Calculated shear modulus, minimum optical phonon frequency and bulk modulus of crystals of space group P2_1

Below are 8 crystals of space group P2_1. Their shear modulus, minimum optical phonon frequency and bulk modulus were calculated using MACE-MPA-0 as implemented in MACE 0.3.16.

| crystal | shear modulus (GPa) | min. optical phonon at Γ (cm⁻¹) | bulk modulus (GPa) |
|---|---|---|---|
| Ru2SiPb | 53.6 | 79.1 | 145 |
| SiCO4 | 42.7 | 31.6 | 58 |
| CoAuAs2S2 | 64.8 | 83.0 | 111 |
| YTaO4 | 76.7 | 97.9 | 157 |
| YNbO4 | 63.2 | 95.2 | 129 |
| CrAlCoSb | 36.5 | 76.3 | 104 |
| Ru2SiGe | 98.7 | 122.1 | 166 |
| Ru2SiSn | 79.7 | 106.2 | 158 |

On the whole, the minimum optical phonon frequency is higher where the shear modulus is higher. Not every pair fits. SiCO4 has a shear modulus of 42.7 GPa and CrAlCoSb one of 36.5 GPa, yet the minimum optical phonon frequency of SiCO4 (31.6 cm⁻¹) is lower than that of CrAlCoSb (76.3 cm⁻¹). Of the crystals listed, 3 contain ruthenium. Their mean minimum optical phonon frequency is 102.5 cm⁻¹, compared with 76.8 cm⁻¹ for the rest. In Ru2SiGe 122.1 cm⁻¹, Ru2SiSn 106.2 cm⁻¹, Ru2SiPb 79.1 cm⁻¹, where one element moves down its group, the minimum optical phonon frequency goes down at every step. At the top end, Ru2SiGe reaches a minimum optical phonon frequency of 122.1 cm⁻¹, and at the bottom end SiCO4 has 31.6 cm⁻¹.